# Calculated values of bulk modulus and volume per atom for crystals that contain indium

For 14 crystals that contain indium, I calculated the bulk modulus and volume per atom with vdW-DF-C09 as implemented in SIESTA. The results are collected in the following table. Some of the crystals considered here exist only on paper, and these calculations do not establish whether they can be made.

| crystal | bulk modulus (GPa) | volume per atom (Å³) |
|---|---|---|
| ScAlIn2O6 (R3) | 177 | 11.5 |
| Nb6InCd (Pm-3) | 168 | 18.2 |
| InAlN2 (P-4m2) | 157 | 13.0 |
| InCu2Ag (F-43m) | 132 | 15.2 |
| InN (zinc blende) | 123 | 15.9 |
| In2PN (P-4m2) | 85 | 20.6 |
| MgInAg2 (Heusler) | 80 | 18.6 |
| In4CuAg (I422) | 70 | 20.8 |
| InP (wurtzite) | 64 | 26.0 |
| InSb (R-3m) | 56 | 28.2 |
| InAs (wurtzite) | 55 | 28.9 |
| Ga2InSbAs2 (P3m1) | 53 | 27.3 |
| In3AgSb2Te2 (P-4m2) | 44 | 34.7 |
| InSb (wurtzite) | 42 | 35.3 |

In this set, the bulk modulus is highest for ScAlIn2O6 and lowest for InSb (wurtzite). Looking at the volumes per atom and bulk moduli together, a larger volume per atom is mostly accompanied by a lower bulk modulus. This does not hold for Nb6InCd and InCu2Ag. Although the volume per atom of Nb6InCd is larger (18.2 Å³ compared with 15.2 Å³), its bulk modulus of 168 GPa is higher than the 132 GPa of InCu2Ag.